Calculations with AM05 in Quantum ESPRESSO were made for 6 crystals with the fluorite structure, and the Fermi velocity, density, density of states near the Fermi level and lattice parameter a obtained from them are listed below.

```
crystal	mean Fermi velocity (×10⁵ m/s)	density (g/cm³)	DOS within 0.2 eV of the Fermi level (states/eV per atom)	a (Å)
YH2	6.4	4.4	0.23	5.1594
NiSi2	6.5	4.9	0.30	5.3794
LaH2	5.2	5.3	0.31	5.6101
PrO2	1.9	6.3	1.75	5.6606
PtSn2	9.1	10.7	0.33	6.4450
AuSb2	11.2	9.4	0.33	6.7751
```

The highest density in the table was that of PtSn2, 10.7 g/cm³, and the lowest was that of YH2, 4.4 g/cm³. Crystals with a higher density tended to have a larger lattice parameter a as well. This did not hold for PtSn2 and AuSb2. The density of PtSn2 was higher (10.7 g/cm³ against 9.4 g/cm³), while its lattice parameter a was smaller (6.4450 Å against 6.7751 Å).